Listed are 7 crystals that contain aluminium together with their volume per atom and formation energy. The numbers come from calculations with MACE-MPA-0+D3(BJ), run in MACE. Unlike the other columns, the mean atomic mass comes from the formula alone and needs no calculation.

| crystal | structure | volume per atom (Å³) | formation energy (eV/atom) | mean atomic mass (u) |
|---|---|---|---|---|
| Al2TeC | R3m | 18.2 | 0.0057 | 48.39 |
| ScAlBi2O6 | R3m | 12.9 | -2.4422 | 58.59 |
| Al4CO4 | Cmc2_1 | 12.3 | -2.4303 | 20.44 |
| LiNbAlBiO6 | Pm | 12.2 | -2.4432 | 43.18 |
| LuAlO3 | P2_1/m | 11.2 | -3.4183 | 49.99 |
| LaAlO3 | Imma | 10.9 | -3.5834 | 42.78 |
| AlHO2 | Pmmn | 8.4 | -2.4772 | 15.00 |

Looking down the table, you will see that a larger volume per atom mostly comes with a higher formation energy, although not in every case. A case that breaks the pattern is Al4CO4. Its formation energy of -2.4303 eV/atom is higher than the -2.4422 eV/atom of ScAlBi2O6, and yet its volume per atom, at 12.3 Å³, is smaller than the 12.9 Å³ of ScAlBi2O6. ScAlBi2O6 and AlHO2 are almost equal in formation energy, at -2.4422 eV/atom and -2.4772 eV/atom. In volume per atom they are clearly apart, at 12.9 Å³ and 8.4 Å³.